# Crystals that contain titanium: density of states near the Fermi level and Fermi velocity

We calculated the density of states near the Fermi level and Fermi velocity of 15 crystals that contain titanium with PBE. The calculations were run in SIESTA. The results are in the table. We did not calculate the mean atomic mass. It comes directly from the formula of each crystal.

| crystal | structure | mean atomic mass (u) | DOS within 0.2 eV of the Fermi level (states/eV per atom) | mean Fermi velocity (×10⁵ m/s) |
|---|---|---|---|---|
| ZrTiC2 | R-3m | 40.8 | 0.2 | 5.5 |
| TiAl2Rh | R-3m | 51.2 | 1.0 | 2.9 |
| TiNiCu | I4mm | 56.7 | 0.5 | 3.5 |
| ZrTiC2 | P4/mmm | 40.8 | 0.2 | 5.0 |
| TiAlCoRh | P4mm | 59.2 | 0.6 | 2.7 |
| TiC2 | P6/mmm | 24.0 | 0.3 | 4.7 |
| TiTaRe2 | Heusler | 150.3 | 0.5 | 6.4 |
| TiAlCoNi | P4mm | 48.1 | 0.8 | 2.7 |
| TiBeB | P-6m2 | 22.6 | 0.4 | 4.8 |
| TiNbN2 | P-6m2 | 42.2 | 0.5 | 3.6 |
| TiIn | R-3m | 81.3 | 1.1 | 2.7 |
| TiIn | WC type | 81.3 | 1.3 | 2.6 |
| TiAlCoAg | P4mm | 60.4 | 0.9 | 2.7 |
| TiTa2 | P-3m1 | 136.6 | 1.6 | 3.0 |
| TiCrS2 | P-3m1 | 41.0 | 0.8 | 3.1 |

Crystals with a higher density of states near the Fermi level mostly have a lower Fermi velocity. This is a trend, not a strict rule. TiTa2 does not fit the trend when compared with TiAlCoRh. It has the higher density of states near the Fermi level of the two (1.6 states/eV per atom and 0.6 states/eV per atom). However, its Fermi velocity is higher (3.0 ×10⁵ m/s and 2.7 ×10⁵ m/s). Of all the crystals, TiTaRe2 has the highest Fermi velocity (6.4 ×10⁵ m/s). TiIn (WC type) has the lowest Fermi velocity (2.6 ×10⁵ m/s).